Calculated values of the density of states near the Fermi level, density and lattice parameter a are given below for 11 crystals of space group P3m1 that contain nitrogen. They were obtained with PBEsol, using GPAW 26.7.0.

```
crystal    DOS within 0.2 eV of the Fermi level (states/eV per atom)  density (g/cm³)  a (Å)
TaW3CN3                                                        0.376           15.861   2.89
NbW3CN3                                                        0.381           14.107   2.89
VW3CN3                                                         0.433           13.948   2.84
RuWCN                                                          0.484           12.935   2.85
HfWN2                                                          0.263           12.507   3.14
HfCrCN                                                         0.420           10.610   2.89
HfTiVN3                                                        0.482            9.012   3.05
B2SbN                                                          0.249            5.582   3.17
AlGa2SbN2                                                      0.231            5.449   3.14
Al2InAsN2                                                      0.139            4.765   3.50
Al3SbPN                                                        0.255            3.618   3.68
```

- As a rule, though not without exceptions, the crystals with the higher densities of states near the Fermi level are those with the smaller lattice parameters a.
- Comparison of HfTiVN3 with TaW3CN3 shows a departure from this pattern. The density of states near the Fermi level of HfTiVN3 is higher (0.482 states/eV per atom compared with 0.376 states/eV per atom), whereas its lattice parameter a is larger (3.05 Å compared with 2.89 Å).
- A further exception is provided by Al3SbPN and AlGa2SbN2. The higher density of states near the Fermi level is found for Al3SbPN (0.255 states/eV per atom against 0.231 states/eV per atom), yet its lattice parameter a of 3.68 Å is larger than the 3.14 Å obtained for AlGa2SbN2.